The following table gives calculated values of change in volume per atom and distance to the site's neighbours for 12 bismuth-doped crystals. All values were obtained with PBEsol in VASP.

\begin{tabular}{lrrrr}
\hline
crystal & crystal structure & defect & change in volume (\%) & mean distance to neighbours (Å) \\
\hline
CdHg5Te6 & P1 & Bi-doped, cell of 24 atoms & -1.3 & 3.102 \\
CaPbS2 & R-3m & Bi-doped, cell of 28 atoms & 2.5 & 3.073 \\
TiSi & Cmmm & Bi-doped, cell of 32 atoms & 3.9 & 2.892 \\
La3Si2 & P4/mbm & Bi-doped, cell of 30 atoms & 2.0 & 2.802 \\
Si4Ge5Sn & Cm & Bi-doped, cell of 30 atoms & 2.1 & 2.730 \\
Zn3Cd2Te2Se3 & R3m & Bi-doped, cell of 30 atoms & 1.7 & 2.665 \\
Be4Te3Se & P-43m & Bi-doped, cell of 32 atoms & 0.3 & 2.461 \\
TiMoN2 & P3m1 & Bi-doped, cell of 32 atoms & 4.0 & 2.369 \\
ZrHf3O8 & I-42m & Bi-doped, cell of 24 atoms & 3.5 & 2.196 \\
TiO2 & P4\_2/mnm & Bi-doped, cell of 24 atoms & 5.6 & 2.179 \\
Sr2HfTiO6 & I4/m & Bi-doped, cell of 40 atoms & 3.5 & 2.164 \\
WPbO4 & P2\_13 & Bi-doped, cell of 24 atoms & -4.9 & 2.041 \\
\hline
\end{tabular}

No clear relation between the change in volume per atom and the distance to the site's neighbours is evident in this table. Within this set, the largest change in volume per atom belongs to Bi-doped TiO2 (5.6 %), while the smallest change in volume per atom is found for Bi-doped WPbO4 (−4.9 %). The mean change in volume per atom is 4.2 % among the 4 crystals that contain titanium and 0.7 % among those that do not.